Summary of gap between filled and empty levels, maximum atomic spin moment and defect formation energy across point defects in crystals that contain tantalum

You'll find 11 point defects in crystals that contain tantalum listed below together with their gap between filled and empty levels, maximum atomic spin moment and defect formation energy, each calculated with r2SCAN using GPAW.

```
crystal    crystal structure                                       defect  gap between filled and empty levels (eV)  max. spin moment of an atom (μB)  defect formation energy (eV)
K3TaO8                 I-42m    K vacancy (4-fold site), cell of 23 atoms                                      0.00                              0.08                          4.62
Rb3TaO8                I-42m  Rb vacancy (12-fold site), cell of 23 atoms                                      0.00                              0.09                          4.50
TaCu3Se4               P-43m                 Ta vacancy, cell of 31 atoms                                      0.00                              0.09                          5.46
Sr2TaInO6               C2/m                 Sr vacancy, cell of 29 atoms                                      0.00                              0.26                          9.84
LuYTa2O8                  C2            Ta interstitial, cell of 25 atoms                                      0.59                              0.31                          5.11
Ta2O5                   C2/c             H interstitial, cell of 29 atoms                                      0.09                              0.36                          1.09
TaAgO3                  R-3c                 Ta vacancy, cell of 39 atoms                                      0.11                              0.37                         14.66
K2TaNbO6               Fm-3m                 Ta vacancy, cell of 39 atoms                                      0.00                              0.38                         18.95
Na2TaNbO6                 C2            Nb interstitial, cell of 31 atoms                                      0.88                              0.66                          3.17
Y2TaNbO8                  C2             H interstitial, cell of 25 atoms                                      0.65                              0.70                          1.76
Sc2TaNbO8                 P2            Nb interstitial, cell of 25 atoms                                      0.13                              0.90                          3.76
```

The maximum atomic spin moment is largest for the Nb interstitial in Sc2TaNbO8, at 0.90 μB, and smallest for the K vacancy in K3TaO8, at 0.08 μB. The table suggests that the maximum atomic spin moment tends to be larger in crystals whose gap between filled and empty levels is larger, at least as a rule. There are exceptions, such as the Ta interstitial in LuYTa2O8 compared with the Ta vacancy in K2TaNbO6. The gap between filled and empty levels is larger for the Ta interstitial in LuYTa2O8, at 0.59 eV rather than 0.00 eV, and yet the maximum atomic spin moment is smaller, at 0.31 μB rather than 0.38 μB. Likewise, the Nb interstitial in Na2TaNbO6 has a gap between filled and empty levels of 0.88 eV and the Nb interstitial in Sc2TaNbO8 one of 0.13 eV, so the gap between filled and empty levels of the Nb interstitial in Na2TaNbO6 is larger. Even so, the maximum atomic spin moment of the Nb interstitial in Na2TaNbO6 (0.66 μB) is smaller than that of the Nb interstitial in Sc2TaNbO8 (0.90 μB). Split the table into the 4 crystals that contain niobium and the rest, and the mean maximum atomic spin moment is 0.66 μB in the first group and 0.22 μB in the second.